The table below holds the longitudinal speed of sound, Young's modulus and transverse speed of sound of 16 crystals that contain indium, obtained from PBE calculations performed in the unnamed code.

| crystal | structure | longitudinal speed of sound (km/s) | Young's modulus (GPa) | transverse speed of sound (km/s) |
|---|---|---|---|---|
| Sc4InN5 | R-3m | 8.4 | 315.64 | 5.0 |
| Sc3InN4 | R-3m | 8.1 | 303.64 | 4.8 |
| Al3In2N5 | R-3m | 7.9 | 328.96 | 4.6 |
| Sc4In3N7 | C2/m | 7.4 | 278.99 | 4.3 |
| YSc2In2N5 | Immm | 7.1 | 269.06 | 4.2 |
| MgAlInO4 | R3m | 7.2 | 173.70 | 3.7 |
| ScAlIn2O6 | P-6m2 | 6.9 | 180.94 | 3.6 |
| AlIn5N6 | P31m | 5.8 | 159.91 | 3.1 |
| YGaIn2N4 | Cm | 5.5 | 120.26 | 2.8 |
| GaInAs2 | P-4m2 | 4.3 | 77.83 | 2.4 |
| In2AsP | P-4m2 | 4.3 | 70.56 | 2.4 |
| ZnInTlO4 | R3m | 4.7 | 95.08 | 2.2 |
| AlInBiP | R3m | 3.8 | 61.50 | 2.1 |
| In6SbAs5 | Pm | 3.8 | 60.44 | 2.1 |
| AlIn3Sb4 | Cm | 3.6 | 53.49 | 2.0 |
| In2Ag3BiO6 | C2/m | 4.3 | 74.87 | 1.9 |

A higher longitudinal speed of sound mostly goes with a higher Young's modulus. Compared with Al3In2N5, Sc4InN5 has a higher longitudinal speed of sound, 8.4 km/s against 7.9 km/s, and nevertheless a lower Young's modulus, 315.64 GPa against 328.96 GPa. A mean Young's modulus of 253.78 GPa is found for the 7 crystals that contain nitrogen, against 94.27 GPa for all others. At the extremes of Young's modulus lie Al3In2N5, with 328.96 GPa, and AlIn3Sb4, with 53.49 GPa.